### Point defects in crystals that contain sulfur: distance to the site's neighbours and change in volume per atom

None of the numbers in this table were measured. They are the distance to the site's neighbours and change in volume per atom of 9 point defects in crystals that contain sulfur, computed with SevenNet-0 in SevenNet 0.13.0.

```
crystal     crystal structure                                                                defect  mean distance to neighbours (Å)  change in volume (%)
Sr2SeS                 P4/nmm                                                                25% Sb                             3.22                 3.646
NaBiS2                   R-3m                                            As-doped, cell of 28 atoms                             2.95                 0.960
LaGdSO2                  P3m1                                                               16.7% F                             2.51                 0.875
PtS                  P4_2/mmc  As-doped, −0.75% biaxial strain in the (001) plane, cell of 32 atoms                             2.41                 0.581
NaCrS2                   R-3m                                                               12.5% P                             2.39                −0.325
Zn2Cd2TeS3               P3m1                                            Sb-doped, cell of 32 atoms                             2.71                −0.422
Cd6Se5S                    R3                                            Mg-doped, cell of 24 atoms                             2.60                −0.879
CrCuS2                    R3m                        25% Co, +3% biaxial strain in the (0001) plane                             2.40                −1.837
Pb6Se5S                  P2/m                                                              16.7% In                             2.97                −2.644
```

The change in volume per atom ranges from −2.644 % for Pb6Se5S with 16.7% In up to 3.646 % for Sr2SeS with 25% Sb. There is no evident pattern connecting the distance to the site's neighbours with the change in volume per atom among these crystals. Compare As-doped NaBiS2 and Pb6Se5S with 16.7% In. Their distance to the site's neighbours hardly differs, at 2.95 Å and 2.97 Å, while their change in volume per atom is clearly apart, at 0.960 % and −2.644 %.